Listed here are the minimum direct gap and effective electron mass of 14 crystals that contain yttrium. All values were obtained from LDA calculations run in VASP. Geometries were taken from a previous relaxation with PBEsol.

| crystal | structure | minimum direct gap (eV) | electron mass (mₑ) |
|---|---|---|---|
| La2YScO6 | Amm2 | 3.57 | 0.98 |
| YScIn2N4 | P2/m | 2.11 | 0.33 |
| LaYSc2O6 | I-42m | 3.22 | 0.99 |
| LuYTa2O8 | C2 | 4.05 | 1.40 |
| LaYTa2O8 | C2 | 4.04 | 1.30 |
| Ba2YNbO6 | P4/mmm | 2.01 | 0.68 |
| YOF | R-3m | 4.88 | 1.33 |
| YScGa2O6 | P2_1/c | 2.25 | 0.38 |
| Ba3Y2O5F2 | I4/mmm | 3.55 | 0.45 |
| YTaO4 | P4/nbm | 4.17 | 2.86 |
| LaYSi2O7 | C2 | 4.65 | 0.55 |
| YAlIn2O6 | R3 | 2.72 | 0.31 |
| YScAg2H8 | I-4 | 0.82 | 0.45 |
| YScSi2O7 | C2 | 4.83 | 1.80 |

The largest effective electron mass in the table is found for YTaO4 (2.86 mₑ), and the smallest effective electron mass for YAlIn2O6 (0.31 mₑ). On the whole, minimum direct gap increases along with effective electron mass: where the effective electron mass is larger, the minimum direct gap is usually larger too. A counterexample is given by YScAg2H8 and YAlIn2O6. Although YScAg2H8 has the larger effective electron mass (0.45 mₑ against 0.31 mₑ), a smaller minimum direct gap is obtained for it (0.82 eV against 2.72 eV). A mean effective electron mass of 1.85 mₑ is obtained for the 3 crystals that contain tantalum, compared with 0.75 mₑ for the others.